This table holds the formation energy, maximum zone-centre phonon frequency without LO shift, transverse speed of sound and longitudinal speed of sound for 6 crystals that contain silicon. None of it is measured: the numbers were computed with MACE-MPA-0, using MACE 0.3.16.

| crystal | structure | formation energy (eV/atom) | max. phonon at Γ, no LO shift (cm⁻¹) | transverse speed of sound (km/s) | longitudinal speed of sound (km/s) |
|---|---|---|---|---|---|
| PdIr3SiGe | Pmma | −0.213 | 356 | 2.111 | 4.7 |
| Si9Sn5 | R3m | 0.148 | 400 | 2.649 | 5.3 |
| SiGe | zinc blende | 0.027 | 316 | 3.337 | 5.9 |
| Ir4SiGe | R-3m | −0.276 | 348 | 2.264 | 4.7 |
| Ta3Si4Ge2 | C2 | −0.379 | 357 | 3.789 | 6.5 |
| Mn3Si | Pm-3n | −0.314 | 291 | 3.811 | 6.4 |

Of all the entries, Mn3Si has the highest transverse speed of sound, at 3.811 km/s, and PdIr3SiGe has the lowest, at 2.111 km/s. If you sort by transverse speed of sound, you will see the longitudinal speed of sound climb along with it for most of the crystals, though not for every one. For Mn3Si and Ta3Si4Ge2 the rule breaks down. The transverse speed of sound is 3.811 km/s for Mn3Si and 3.789 km/s for Ta3Si4Ge2, while the longitudinal speed of sound is 6.4 km/s for Mn3Si and 6.5 km/s for Ta3Si4Ge2, so the longitudinal speed of sound of Mn3Si is lower.